**Calculated values of density and volume per atom for crystals that contain nitrogen**

Using SevenNet, we computed the density and volume per atom of 14 crystals that contain nitrogen at the SevenNet-l3i5+D3(BJ) level. The results are listed in the table. The mean atomic mass is determined by the composition and is therefore not an outcome of the calculations.

```
crystal             density (g/cm³)  mean atomic mass (u)  volume per atom (Å³)
YIn3N4 (C2/m)                   7.7                 61.17                13.188
Ta3NbN4O4 (Cm)                  7.7                 62.98                13.656
Ge5SnN8 (R-3m)                  6.6                 42.42                10.654
Ga2InN3 (Cmc2_1)                6.4                 49.38                12.769
Y3AlGa3InN8 (C222)              6.4                 45.61                11.812
YScInN3 (Imm2)                  6.3                 48.45                12.864
ZnGeN2 (Pna2_1)                 6.0                 41.51                11.486
In2PN (Pmc2_1)                  5.7                 68.66                19.922
Zr3N4 (Fd-3m)                   5.7                 47.10                13.679
InAlN2 (Pmn2_1)                 5.5                 42.45                12.847
Al3InN4 (P-43m)                 4.5                 31.47                11.513
GaBPN (R3m)                     4.5                 31.38                11.705
ScN (P6_3/mmc)                  3.7                 29.48                13.193
BN (wurtzite)                   3.5                 12.41                 5.878
```

Separating the 3 crystals that contain yttrium from the rest gives mean values of the density of 6.8 g/cm³ and 5.4 g/cm³, respectively. A higher mean atomic mass is, for most of the crystals, accompanied by a higher density. Comparing In2PN and Ge5SnN8 shows a deviation from this behaviour, since In2PN combines a higher mean atomic mass (68.66 u against 42.42 u) with a density that is lower (5.7 g/cm³ against 6.6 g/cm³). In2PN has the heavier atoms, yet it is less dense than Ge5SnN8. The reason is the volume per atom, 19.922 Å³ for In2PN and 10.654 Å³ for Ge5SnN8, which rises by more than the mass does, and density is simply the mean atomic mass divided by this volume.